## The density and mean nearest-neighbour distance of crystals of space group C2/m

This table gives calculated density and mean nearest-neighbour distance for 6 crystals of space group C2/m. The method is r2SCAN, and the program is GPAW. The column of mean atomic masses is derived from the formulas rather than computed.

| crystal | density (g/cm³) | mean nearest-neighbour distance (Å) | mean atomic mass (u) |
|---|---|---|---|
| Ta5WC6 | 14.62 | 2.22 | 96.72 |
| Ta5NbC6 | 13.30 | 2.22 | 89.14 |
| Se | 5.75 | 2.64 | 78.97 |
| Hf3WO8 | 9.55 | 2.04 | 70.61 |
| Y3InN4 | 6.43 | 2.41 | 54.70 |
| Al3Ni2Cu3 | 6.57 | 2.41 | 48.62 |

The density and the mean nearest-neighbour distance tend to move in opposite directions: a higher density usually comes with a smaller mean nearest-neighbour distance. Compare Ta5WC6 with Hf3WO8: a higher density for Ta5WC6 (14.62 g/cm³ against 9.55 g/cm³) comes with a larger mean nearest-neighbour distance (2.22 Å against 2.04 Å). The largest mean nearest-neighbour distance belongs to Se (2.64 Å), the smallest mean nearest-neighbour distance to Hf3WO8 (2.04 Å).